The effective hole mass, formation energy and band gap of crystals of space group Cm

For this comparison I took 6 crystals of space group Cm and calculated their effective hole mass, formation energy and band gap with PBE, using SIESTA.

```
crystal      hole mass (mₑ)  formation energy (eV/atom)  band gap (eV)
Al2In3As5              0.08                      -0.348          0.374
Mg6Al3GaO12            2.37                      -2.601          3.216
YSc4B2N7               0.90                      -1.472          0.796
Al4GaSbP4              0.34                      -0.475          0.669
Al2In3As2P3            0.40                      -0.358          0.896
AlGaInAs3              0.07                      -0.364          0.352
```

Mg6Al3GaO12 has the largest band gap here (3.216 eV), while AlGaInAs3 sits at the other end with 0.352 eV. Crystals with a larger band gap mostly turn out to have a larger effective hole mass as well. Al2In3As2P3 and YSc4B2N7 break the pattern. With 0.896 eV, Al2In3As2P3 has the larger band gap (against 0.796 eV for YSc4B2N7), while its effective hole mass of 0.40 mₑ is smaller than the 0.90 mₑ of YSc4B2N7.

With PBE, calculated band gaps usually come out smaller than the measured values.